## Crystals of three elements, calculated volume per atom and formation energy

This table covers 8 crystals of three elements. Listed are volume per atom and formation energy, calculated at the PBE+D3(BJ) level with SIESTA. The mean atomic mass column is derived from the formula and was not calculated.

\begin{tabular}{lrrr}
\hline
crystal & mean atomic mass (u) & volume per atom (Å³) & formation energy (eV/atom) \\
\hline
Hg4TeSe3 (P-43m) & 146 & 31.0 & -0.1962 \\
In4Se3S (P-6m2) & 91 & 28.7 & -0.5344 \\
ZnGa2Se4 (Ama2) & 74 & 24.2 & -0.6028 \\
Al4Se3S (P3m1) & 47 & 24.1 & -0.7475 \\
Ge3Sn8C3 (Cm) & 86 & 24.0 & 0.6937 \\
Cs2CdF4 (I4/mmm) & 65 & 21.4 & -2.7632 \\
MgSnO2 (P2\_1/m) & 44 & 16.1 & -1.9144 \\
B3P2N (Imm2) & 18 & 9.6 & -0.5180 \\
\hline
\end{tabular}

The largest volume per atom in the table belongs to Hg4TeSe3 at 31.0 Å³, the smallest to B3P2N at 9.6 Å³. Volume per atom and mean atomic mass tend to rise together: where volume per atom is larger, mean atomic mass is usually higher. ZnGa2Se4 and Ge3Sn8C3 run against this tendency. ZnGa2Se4 has the larger volume per atom, 24.2 Å³ against 24.0 Å³, yet its mean atomic mass is lower: 74 u against 86 u. Mean volume per atom is 27.0 Å³ for the 4 crystals that contain selenium and 17.8 Å³ for the rest.